Each row of the table is one of 7 point defects in crystals that contain caesium, and the columns give its density of states near the Fermi level, maximum shift of a host atom, outward shift of the neighbours and defect formation energy. The numbers were calculated in the unnamed code with PBEsol.

\begin{tabular}{lrrrrrr}
\hline
crystal & crystal structure & defect & DOS within 0.4 eV of the Fermi level (states/eV per atom) & max. shift of a host atom (Å) & mean outward shift of neighbours (Å) & defect formation energy (eV) \\
\hline
CsO2 & I4/mmm & O vacancy, −2\% biaxial strain in the (001) plane, cell of 23 atoms & 1.678 & 0.634 & -0.6 & 0.5 \\
CsAgF3 & I4/mcm & Ag vacancy, cell of 29 atoms & 0.243 & 0.446 & 0.3 & 1.4 \\
CsSrGa4H4 & P2/m & H vacancy (site 2 of 2), cell of 39 atoms & 0.175 & 0.389 & 0.1 & 0.7 \\
CsCd4As3 & R-3m & Cd vacancy (4-fold site), cell of 31 atoms & 0.319 & 0.290 & 0.0 & 1.1 \\
CsOs2O6 & Fd-3m & Cs vacancy, cell of 35 atoms & 0.606 & 0.159 & 0.1 & 3.6 \\
Cs2HgGeCl6 & Amm2 & Cs vacancy, cell of 29 atoms & 0.109 & 0.121 & 0.1 & 4.1 \\
CsMn2P2 & I4/mmm & P vacancy, cell of 24 atoms & 0.669 & 0.061 & 0.0 & 3.6 \\
\hline
\end{tabular}

The defect formation energy and the maximum shift of a host atom mostly move in opposite directions: a higher defect formation energy usually comes with a smaller maximum shift of a host atom. The Ag vacancy in CsAgF3 and the H vacancy in CsSrGa4H4 are an example where the tendency fails: the defect formation energy of the Ag vacancy in CsAgF3 is higher (1.4 eV against 0.7 eV), and still its maximum shift of a host atom, 0.446 Å, is larger than the 0.389 Å found for the H vacancy in CsSrGa4H4. Of the crystals listed, the O vacancy in CsO2 has the largest maximum shift of a host atom (0.634 Å) and the P vacancy in CsMn2P2 the smallest (0.061 Å).